**Crystals of four elements: degree of spin polarisation near the Fermi level and net spin moment per atom**

The table lists degree of spin polarisation near the Fermi level and net spin moment per atom for 11 crystals of four elements, calculated with PW91 in FLEUR. Before these runs, each structure was relaxed with PBE. The mean atomic mass column comes from the formula, not from the calculations.

| crystal | mean atomic mass (u) | degree of spin polarisation (%) | net moment per atom (μB) |
|---|---|---|---|
| Ti3Co3SiGe2 (P-62m) | 54.9 | 9.9 | 0.08 |
| Fe2Co4SiPb (R-3m) | 72.8 | 24.1 | 1.18 |
| Ba2LaIrO6 (R-3) | 70.2 | 90.0 | 0.20 |
| Ba2RuSnO6 (P4/mmm) | 59.0 | 59.4 | 0.21 |
| AlFeAsN (P3m1) | 42.9 | 47.0 | 0.91 |
| AlCoNiPt (P4mm) | 84.9 | 46.2 | 0.34 |
| YTiAl2O6 (P-3m1) | 28.7 | 100.0 | 0.10 |
| Sr2RuSnO6 (Fm-3m) | 49.1 | 92.9 | 0.20 |
| TiAlCoNi (P4mm) | 48.1 | 6.7 | 0.19 |
| MnCoNi3Pt3 (Pmm2) | 109.4 | 54.2 | 1.09 |
| MnFeCoNi (Pmmm) | 57.1 | 60.5 | 2.17 |

In this set, degree of spin polarisation near the Fermi level does not follow mean atomic mass in any clear way. Of all entries, YTiAl2O6 has the highest degree of spin polarisation near the Fermi level, 100.0 %, and TiAlCoNi the lowest degree of spin polarisation near the Fermi level, 6.7 %.